The density and volume per atom shown here for 7 crystals that contain lanthanum are calculated values. SevenNet 0.13.0 was used, with SevenNet-0 as the method. Unlike the other columns, the mean atomic mass follows directly from the formula.

| crystal | structure | mean atomic mass (u) | density (g/cm³) | volume per atom (Å³) |
|---|---|---|---|---|
| LaSc3B4O12 | R32 | 25 | 3.71 | 11.40 |
| LaB6 | Pm-3m | 29 | 4.71 | 10.25 |
| LaLuSc2O6 | P4/mmm | 50 | 6.30 | 13.17 |
| SrLa2Sn3O9 | P-3m1 | 58 | 6.29 | 15.22 |
| La2VCuS6 | Fm-3m | 58 | 4.95 | 19.62 |
| La2TiPbO6 | R-3 | 63 | 6.79 | 15.39 |
| LaIr5 | P6/mmm | 183 | 16.74 | 18.19 |

- The density of LaIr5, 16.74 g/cm³, is the highest value in the table. At the other end, 3.71 g/cm³ is obtained for LaSc3B4O12.
- In general, the density is higher where the mean atomic mass is higher.
- La2VCuS6 and LaLuSc2O6 go against this. Although the mean atomic mass of La2VCuS6 (58 u) is higher than that of LaLuSc2O6 (50 u), a lower density is obtained for La2VCuS6: 4.95 g/cm³ against 6.30 g/cm³.
- The lower density of La2VCuS6 compared with LaLuSc2O6 comes from the room its atoms take up: 19.62 Å³ per atom, against 13.17 Å³. Its atoms are heavier, but density is the mean atomic mass over the volume per atom, and here the difference in volume dominates.